The mean nearest-neighbour distance and density reported here for 14 crystals of two elements are calculated values. They were obtained with SevenNet 0.13.0, using SevenNet-0. The mean atomic mass is not a calculated quantity. It follows directly from the chemical formula.

<table>
<tr><th>crystal</th><th>structure</th><th>mean nearest-neighbour distance (Å)</th><th>density (g/cm³)</th><th>mean atomic mass (u)</th></tr>
<tr><td>CrSi2</td><td>P6_422</td><td>2.47</td><td>5.036</td><td>36</td></tr>
<tr><td>ZrO2</td><td>Pbcn</td><td>2.10</td><td>5.151</td><td>41</td></tr>
<tr><td>ScCo2</td><td>cubic Laves</td><td>2.57</td><td>6.674</td><td>54</td></tr>
<tr><td>Co2Ge</td><td>Pnma</td><td>2.38</td><td>9.004</td><td>63</td></tr>
<tr><td>CoAs</td><td>Pnma</td><td>2.31</td><td>8.259</td><td>67</td></tr>
<tr><td>WSi2</td><td>fluorite</td><td>2.54</td><td>7.857</td><td>80</td></tr>
<tr><td>Ru2Ge3</td><td>P-4c2</td><td>2.44</td><td>8.868</td><td>84</td></tr>
<tr><td>Cu3Ru5</td><td>Im-3m</td><td>2.59</td><td>10.843</td><td>87</td></tr>
<tr><td>PdSe2</td><td>Pa-3</td><td>2.54</td><td>7.221</td><td>88</td></tr>
<tr><td>YAg3</td><td>Fm-3m</td><td>3.01</td><td>8.144</td><td>103</td></tr>
<tr><td>Ag2Te</td><td>Cmce</td><td>2.90</td><td>7.763</td><td>114</td></tr>
<tr><td>NbBi</td><td>I4_1md</td><td>2.93</td><td>10.379</td><td>151</td></tr>
<tr><td>SrPt2</td><td>cubic Laves</td><td>2.95</td><td>12.896</td><td>159</td></tr>
<tr><td>PrHg2</td><td>P6/mmm</td><td>3.09</td><td>11.342</td><td>181</td></tr>
</table>

The mean nearest-neighbour distance ranges from 2.10 Å for ZrO2 to 3.09 Å for PrHg2. The mean atomic masses and mean nearest-neighbour distances in the table are broadly correlated: crystals with a higher mean atomic mass mostly show a larger mean nearest-neighbour distance. This trend is not followed by Ru2Ge3 and ScCo2. For Ru2Ge3, the mean atomic mass is 84 u and the mean nearest-neighbour distance is 2.44 Å, while for ScCo2 they are 54 u and 2.57 Å. Thus the mean atomic mass of Ru2Ge3 is higher, but its mean nearest-neighbour distance is smaller.